# Crystals of space group Fm-3m that contain oxygen, calculated lattice parameter a and density

Table lists 6 crystals of space group Fm-3m that contain oxygen with lattice parameter a and density, calculated with rVV10 in the unnamed plane-wave code.

| crystal | a (Å) | density (g/cm³) |
|---|---|---|
| KCa2OsO6 | 8.4497 | 4.464 |
| NaCa2OsO6 | 8.0007 | 5.050 |
| Ca2LiOsO6 | 7.7032 | 5.425 |
| Ca2AgOsO6 | 8.2211 | 5.669 |
| Ca2CuOsO6 | 7.8635 | 5.873 |
| Ba2ZrSnO6 | 8.4210 | 6.458 |

No clear relation between lattice parameter a and density in this table. KCa2OsO6 and Ba2ZrSnO6 match closely in lattice parameter a (8.4497 Å vs 8.4210 Å) while differing in density (4.464 g/cm³ vs 6.458 g/cm³). The largest lattice parameter a belongs to KCa2OsO6 (8.4497 Å) and the smallest to Ca2LiOsO6 (7.7032 Å).